Listed are 18 crystals that contain tantalum with their mean nearest-neighbour distance and density, as calculated with r2SCAN in the unnamed code. The mean atomic mass follows directly from the composition and is not a result of the calculations.

| crystal | mean nearest-neighbour distance (Å) | mean atomic mass (u) | density (g/cm³) |
|---|---|---|---|
| TaNbPd2 (Pccm) | 2.694 | 121.7 | 12.27 |
| Ba3Hf2TaO9 (P4/mmm) | 2.236 | 72.9 | 8.48 |
| TaGaCd2Bi4 (Pmm2) | 2.773 | 163.9 | 7.74 |
| TaAlCu (Amm2) | 2.554 | 90.5 | 10.47 |
| Ta2V2CN (P3m1) | 2.077 | 81.6 | 11.13 |
| ScTaPb2O6 (Pmm2) | 2.043 | 73.6 | 8.89 |
| ZrTaW2Si8 (C222) | 2.521 | 72.0 | 8.25 |
| TaN (P6_3/mmc) | 2.218 | 97.5 | 15.03 |
| TaPd5 (C2/m) | 2.726 | 118.8 | 13.05 |
| TaVO5 (Pmn2_1) | 1.777 | 44.6 | 5.71 |
| TaNb2CN2 (P3m1) | 2.225 | 67.8 | 10.20 |
| Ca2LaTaO6 (C2/m) | 2.102 | 49.6 | 5.76 |
| Ta4WMo5 (P4/mmm) | 2.767 | 138.7 | 14.00 |
| TiTa3C4 (Cmmm) | 2.210 | 79.8 | 12.18 |
| TaWMo2 (F-43m) | 2.760 | 139.2 | 14.27 |
| La2TaNbS8 (C2) | 2.455 | 67.3 | 4.74 |
| Ta6CN5 (Amm2) | 2.081 | 97.3 | 14.08 |
| TaVN2 (P-6m2) | 2.124 | 65.0 | 11.10 |

The mean nearest-neighbour distance ranges from 1.777 Å for TaVO5 to 2.773 Å for TaGaCd2Bi4. The mean nearest-neighbour distance broadly follows the mean atomic mass: crystals whose mean atomic mass is higher mostly have a larger mean nearest-neighbour distance. Although the mean atomic mass of Ta6CN5 is higher than that of La2TaNbS8 (97.3 u against 67.3 u), its mean nearest-neighbour distance is smaller (2.081 Å against 2.455 Å).